### Computed maximum zone-centre phonon frequency without LO shift, mean nearest-neighbour distance and minimum optical phonon frequency for crystals of space group Fm-3m

The table below lists the maximum zone-centre phonon frequency without LO shift, mean nearest-neighbour distance and minimum optical phonon frequency of 16 crystals of space group Fm-3m, as calculated with SevenNet-0 in SevenNet 0.13.0.

\begin{tabular}{lrrr}
\hline
crystal & max. phonon at Γ, no LO shift (cm⁻¹) & mean nearest-neighbour distance (Å) & min. optical phonon at Γ (cm⁻¹) \\
\hline
TiSnF6 & 534.02 & 1.9629 & -48 \\
Sr2InPO6 & 866.91 & 1.9936 & -68 \\
CaNb2O6 & 909.97 & 2.0882 & -180 \\
Ca2TiSnO6 & 843.67 & 2.1268 & -218 \\
Sr2HfCrO6 & 751.28 & 2.1298 & -109 \\
Ca2ZrRuO6 & 846.80 & 2.1586 & -231 \\
BaTi2SnO6 & 747.18 & 2.1615 & -226 \\
Ba2TiRuO6 & 670.39 & 2.1803 & 111 \\
Ce2ZrZnO6 & 800.29 & 2.1930 & -292 \\
Ba2HfTaO6 & 631.51 & 2.2395 & 94 \\
Ba2ZrTaO6 & 637.16 & 2.2396 & 90 \\
Cs3AlF6 & 529.58 & 2.2561 & -31 \\
Cs2LiLaF6 & 426.97 & 2.4343 & 65 \\
V3Mo & 164.21 & 2.6311 & 131 \\
LaYTi2Se6 & 262.54 & 2.6717 & -107 \\
Cs2LiInBr6 & 170.31 & 2.9752 & 15 \\
\hline
\end{tabular}

The mean nearest-neighbour distance and the maximum zone-centre phonon frequency without LO shift generally moved in opposite directions: a larger mean nearest-neighbour distance mostly went with a lower maximum zone-centre phonon frequency without LO shift. This tendency did not hold for Ce2ZrZnO6 and TiSnF6. Although Ce2ZrZnO6 had the larger mean nearest-neighbour distance (2.1930 Å against 1.9629 Å), its maximum zone-centre phonon frequency without LO shift of 800.29 cm⁻¹ was higher than the 534.02 cm⁻¹ of TiSnF6. The mean nearest-neighbour distance ranged from 1.9629 Å for TiSnF6 to 2.9752 Å for Cs2LiInBr6. With almost the same mean nearest-neighbour distance (1.9629 Å against 1.9936 Å), TiSnF6 and Sr2InPO6 still differed markedly in maximum zone-centre phonon frequency without LO shift (534.02 cm⁻¹ against 866.91 cm⁻¹). Negative entries in the phonon table marked imaginary frequencies. Where one appeared, the structure was not stable in the form that had been computed. These calculations did not show whether all of the crystals could actually be made, and some of them existed only on paper.